This entry collects volume per atom and density for 17 crystals that contain barium. The values come from PET-OMat-S+D3(BJ) calculations carried out in UPET. Mean atomic masses are taken from the chemical formula rather than from the calculations.

```
crystal	structure	mean atomic mass (u)	volume per atom (Å³)	density (g/cm³)
BaNaBi	P-62m	123.10	36.115	5.7
Ba3Zn2As4	C2/m	93.60	27.566	5.6
Ba6GeO8	Fm-3m	68.31	20.615	5.5
BaCu2S2	I4/mmm	65.71	18.448	5.9
Ba2HfTiO6	Fm-3m	59.70	13.686	7.2
BaF2	fluorite	58.44	20.285	4.8
BaSnF4	P4/nmm	55.34	17.458	5.3
BaZrO3	cubic perovskite	55.31	14.930	6.2
Ba2TiSnO6	P4/mmm	53.72	13.638	6.5
Ba2ScNbO6	Fm-3m	50.85	14.198	5.9
BaMg2P2	P-3m1	49.58	24.451	3.4
BaTiO3	P4mm	46.64	13.088	5.9
BaH2	Pnma	46.45	18.087	4.3
BaSrTi2O6	R3m	41.67	12.584	5.5
Ba3Sr5Ti8O24	P4/mmm	40.43	12.327	5.4
BaCdFeH6	F-43m	34.63	10.719	5.4
BaMgFeH6	F-43m	24.84	10.471	3.9
```

BaNaBi has the largest volume per atom in the table, at 36.115 Å³, while BaMgFeH6 has the smallest, at 10.471 Å³. Where the mean atomic mass is higher, the volume per atom is usually larger too, although the relation is not strict. Ba2HfTiO6 and BaMg2P2 run against this trend. The mean atomic mass of Ba2HfTiO6 is higher (59.70 u versus 49.58 u), while its volume per atom is smaller (13.686 Å³ versus 24.451 Å³). Crystals that contain titanium, of which there are 5, have a mean volume per atom of 13.065 Å³. The rest average 19.445 Å³.